**Crystals of space group P-4m2 that contain carbon: lattice parameter a, density of states near the Fermi level and density**

This table covers lattice parameter a, density of states near the Fermi level and density for 6 crystals of space group P-4m2 that contain carbon. The numbers come from calculations. They were run in VASP with SCAN.

\begin{tabular}{lrrr}
\hline
crystal & a (Å) & DOS within 0.2 eV of the Fermi level (states/eV per atom) & density (g/cm³) \\
\hline
MoSiC2 & 3.13 & 0.7 & 5.25 \\
WSiC2 & 3.14 & 0.7 & 8.37 \\
VWC2 & 3.24 & 0.6 & 8.94 \\
WGeC2 & 3.26 & 0.5 & 9.06 \\
TiWC2 & 3.30 & 0.4 & 8.28 \\
PbC3 & 2.70 & 0.3 & 8.38 \\
\hline
\end{tabular}

The top value of the lattice parameter a belongs to TiWC2: 3.30 Å. The bottom value belongs to PbC3: 2.70 Å. Compare the density with the lattice parameter a. No clear pattern appears.